**Calculated mean nearest-neighbour distance, density of states near the Fermi level and surface energy of films that contain germanium**

For 19 films that contain germanium, the table lists mean nearest-neighbour distance, density of states near the Fermi level and surface energy. These are calculated values, obtained with PBEsol in GPAW 26.7.0.

| crystal | crystal structure | film | mean nearest-neighbour distance (Å) | DOS within 0.2 eV of the Fermi level (states/eV per atom) | surface energy (J/m²) |
|---|---|---|---|---|---|
| NbReGe4(100) | C2/m | 4.1 Å | 2.6435 | 1.046 | 1.5 |
| FeGe(001) | P2_13 | 9.2 Å | 2.3650 | 0.982 | 1.7 |
| VWSi2Ge2(110) | P4/mmm | 6.8 Å | 2.5313 | 0.931 | 2.2 |
| ZnCo2Ge(110) | Heusler | 8.0 Å | 2.4094 | 0.829 | 1.6 |
| MgScGe2(010) | Amm2 | 4.0 Å | 2.6314 | 0.778 | 1.3 |
| Hf2Ge(101) | I4/mcm | 8.2 Å | 2.7455 | 0.721 | 2.2 |
| Ru2SiGe(010) | Pmn2_1 | 11.7 Å | 2.4413 | 0.638 | 2.2 |
| CoPdSiGe(001) | P2_1 | 9.4 Å | 2.3477 | 0.608 | 1.1 |
| TiGe2(010) | Fddd | 10.7 Å | 2.5942 | 0.522 | 1.6 |
| NiPdGe2(010) | Pmc2_1 | 12.0 Å | 2.3965 | 0.473 | 1.7 |
| NiPtGe2(100) | Pmn2_1 | 7.2 Å | 2.3833 | 0.471 | 1.5 |
| TaGe2Sb(11-20) | R3m | 7.3 Å | 2.6403 | 0.452 | 0.8 |
| Ge3C(11-20) | R3m | 5.4 Å | 2.0928 | 0.435 | 0.8 |
| Si3Ge2C(100) | Imm2 | 5.4 Å | 2.0575 | 0.391 | 1.2 |
| AuGe2(311) | fluorite | 5.6 Å | 2.5718 | 0.389 | 0.7 |
| PtGe2(110) | Pnnm | 12.7 Å | 2.5029 | 0.350 | 1.0 |
| BaGe3(10-11) | P6_3/mmc | 11.5 Å | 2.8008 | 0.248 | 0.5 |
| GeC3(100) | Imm2 | 5.7 Å | 1.5707 | 0.190 | 0.7 |
| Pt2SiGe(100) | Pmma | 4.9 Å | 2.4487 | 0.179 | 0.8 |

As far as this table goes, knowing the mean nearest-neighbour distance of a crystal tells you little about its density of states near the Fermi level.